The band gap and formation energy of crystals that contain scandium

The band gap and formation energy of 18 crystals that contain scandium are shown below. They were computed with SIESTA 5.4.2 at the PBEsol level.

| crystal | band gap (eV) | formation energy (eV/atom) |
|---|---|---|
| Sc2AlBiO6 (P-6m2) | 1.886 | -2.70 |
| ScBiO3 (R3m) | 2.744 | -2.43 |
| YSc2Al2N5 (C2/m) | 0.468 | -1.82 |
| Y2Sc4AlN7 (I4mm) | 0.000 | -2.02 |
| YSc3InN5 (R3m) | 0.449 | -1.78 |
| NaScO2 (R-3m) | 4.015 | -3.05 |
| Sc2ZrN3 (Immm) | 0.000 | -2.35 |
| Sc2Co2SiSn (Fmm2) | 0.000 | -0.34 |
| ScGaIn2Te6 (P-6m2) | 0.000 | -0.32 |
| LaScO3 (P2/m) | 2.792 | -3.61 |
| Y2Sc3GaN6 (P3m1) | 0.180 | -1.87 |
| La3Sc3Tl2C2 (P-4m2) | 0.000 | -0.38 |
| Sc3TaO7 (C222_1) | 3.349 | -3.48 |
| Sc4AlGaIn4N10 (Pm) | 1.679 | -1.09 |
| ScAl2BiO6 (I-42m) | 2.581 | -2.73 |
| NaLi3ScNbN4 (Pm) | 0.689 | -1.11 |
| ScAsO4 (I4_1/amd) | 3.277 | -2.24 |
| YSc4N5 (C2/m) | 0.000 | -2.24 |

Of the crystals in the table, ScGaIn2Te6 has the highest formation energy, at -0.32 eV/atom. LaScO3 has the lowest, at -3.61 eV/atom. Crystals with a higher formation energy mostly have a smaller band gap. Compare Sc4AlGaIn4N10 and Sc2ZrN3. The formation energy is -1.09 eV/atom for Sc4AlGaIn4N10 and -2.35 eV/atom for Sc2ZrN3. The band gap is 1.679 eV for Sc4AlGaIn4N10 and 0.000 eV for Sc2ZrN3. So Sc4AlGaIn4N10 has the higher formation energy but the larger band gap. NaLi3ScNbN4 is another exception. Its formation energy of -1.11 eV/atom is higher than that of YSc4N5 (-2.24 eV/atom), yet its band gap of 0.689 eV is larger than the 0.000 eV of YSc4N5. The 7 crystals that contain oxygen have a mean formation energy of -2.89 eV/atom. The others have a mean of -1.39 eV/atom.